The table below covers 14 crystals of three elements. Its columns give the mean nearest-neighbour distance, minimum optical phonon frequency and maximum zone-centre phonon frequency without LO shift. None of these values was measured. They come from PBEsol calculations in the unnamed code.

```
crystal,structure,mean nearest-neighbour distance (Å),min. optical phonon at Γ (cm⁻¹),"max. phonon at Γ, no LO shift (cm⁻¹)"
Ta2NbN3,R32,2.210,220.81,582
CaTiO3,R-3,1.956,186.50,691
Fe2NiSn,F-43m,2.567,181.95,247
AlGaO3,R-3,1.883,177.47,703
Al2CoCu,P4/mmm,2.477,157.15,362
Ti2AlPt,P4/mmm,2.725,129.57,316
ZnGeN2,R3m,1.873,120.10,769
LuRh3C,Pm-3m,2.217,117.92,397
ZnCuS2,P-4m2,2.255,93.44,322
ZnCuS2,P3m1,2.259,70.96,329
Cu3AuSn4,P-3m1,2.603,58.25,231
InCuAu2,P4/mmm,2.836,50.19,162
Ga2CO,R-3m,2.132,-187.54,579
Si3CO8,R3m,1.500,-206.90,1342
```

InCuAu2 has the largest mean nearest-neighbour distance in the table, at 2.836 Å. Si3CO8 has the smallest mean nearest-neighbour distance, at 1.500 Å. The maximum zone-centre phonon frequency without LO shift and the mean nearest-neighbour distance mostly move in opposite directions here. Where the maximum zone-centre phonon frequency without LO shift is higher, the mean nearest-neighbour distance is usually smaller. Al2CoCu and ZnCuS2 (P-4m2) break the pattern. Al2CoCu has the higher maximum zone-centre phonon frequency without LO shift, at 362 cm⁻¹ against 322 cm⁻¹. Its mean nearest-neighbour distance, 2.477 Å, is larger than the 2.255 Å of ZnCuS2 (P-4m2). In the phonon table, watch for negative numbers. Each one stands for an imaginary frequency. If any appear, the structure is not stable in this form.